## Table: mean nearest-neighbour distance and density for crystals that contain antimony

I calculated the mean nearest-neighbour distance and density of 10 crystals that contain antimony with PBEsol in SIESTA. The results are in the table. For completeness: the mean atomic mass is derived from the formula alone.

| crystal | structure | mean nearest-neighbour distance (Å) | density (g/cm³) | mean atomic mass (u) |
|---|---|---|---|---|
| In7Au4Sb | P-43m | 2.8493 | 9.873 | 142.78 |
| YCd4SbO4 | P4/mmm | 2.3178 | 6.898 | 72.43 |
| MgPdSb | half-Heusler | 2.7310 | 6.684 | 84.16 |
| BaCd2Sb2 | P-3m1 | 3.0050 | 6.382 | 121.13 |
| BaSb2 | P2_1/m | 3.1409 | 6.170 | 126.95 |
| AlGaIn4Sb6 | Pm | 2.7427 | 5.374 | 107.21 |
| NaSb2 | cubic Laves | 3.3575 | 4.890 | 88.84 |
| Ga4SbAs2P3 | Cm | 2.4278 | 4.601 | 64.34 |
| Al3Sb2N | P3m1 | 2.2889 | 4.115 | 56.41 |
| K2CuSbBr6 | Fm-3m | 2.8578 | 3.931 | 74.29 |

In most cases, the crystal with the higher mean atomic mass also has the larger mean nearest-neighbour distance. Not every pair follows the tendency. In7Au4Sb has a higher mean atomic mass than NaSb2 (142.78 u against 88.84 u), yet its mean nearest-neighbour distance of 2.8493 Å is smaller than the 3.3575 Å of NaSb2.